Below are the calculated electron affinity, ionisation energy and band gap of 6 films with (110) faces. All values come from PW91 calculations in VASP. Structural relaxation was done separately, with PBE, before these calculations.

| crystal | crystal structure | film | electron affinity (eV) | ionisation energy (eV) | band gap (eV) |
|---|---|---|---|---|---|
| NbBO4(110) | I4_1/amd | 8.9 Å | 5.3 | 7.936 | 2.612 |
| CdS(110) | zinc blende | 12.5 Å | 4.6 | 6.044 | 1.485 |
| GaAgSe2(110) | I-42d | 8.6 Å | 4.4 | 5.734 | 1.294 |
| GeSn(110) | zinc blende | 8.8 Å, H-capped | 4.1 | 4.601 | 0.544 |
| MgCdO2(110) | P4/mmm | 9.2 Å | 3.9 | 4.364 | 0.490 |
| ZrO2(110) | I4_1/amd | 4.3 Å | 2.6 | 5.358 | 2.720 |

In general, the ionisation energy is higher where the electron affinity is larger. GeSn(110) does not follow this tendency: its electron affinity is larger than that of ZrO2(110) (4.1 eV compared with 2.6 eV), yet its ionisation energy is lower (4.601 eV compared with 5.358 eV).